## Net spin moments per atom of crystals that contain barium

Below are net spin moments per atom for 14 crystals that contain barium. These are calculated values, obtained with HSE06 in the unnamed plane-wave code. All structures had first been relaxed using PBE. Unlike the other columns, the mean atomic mass follows directly from the formula.

```
crystal,net moment per atom (μB),mean atomic mass (u)
BaMnBiP (I4/mmm),0.000,108.06
BaEuO2 (P4/mmm),1.750,80.32
Ba2HfMnO6 (P4/mmm),0.300,60.41
Ba2TiTaO6 (P4/mmm),0.023,59.95
Ba2RuSnO6 (Fm-3m),0.205,59.04
BaVS3 (P6_3/mmc),0.200,56.89
Ba2MnSnO6 (P4/mmm),0.300,54.43
Ba2FeMoO6 (Fm-3m),0.400,52.24
Ba3NaRu2O9 (P6_3/mmc),0.333,52.07
Ba2ZrMnO6 (P4/mmm),0.300,51.68
BaHfTi2O6 (R32),0.200,50.75
Ba2VAsO6 (P4/mmm),0.077,49.65
BaCaRuO4 (I4mm),0.286,48.92
BaSrTiRuO6 (P4/nmm),0.200,46.99
```

We find no clear trend of the mean atomic mass with the net spin moment per atom in this set. The largest net spin moment per atom is found for BaEuO2, with 1.750 μB. The smallest is found for BaMnBiP, with 0.000 μB.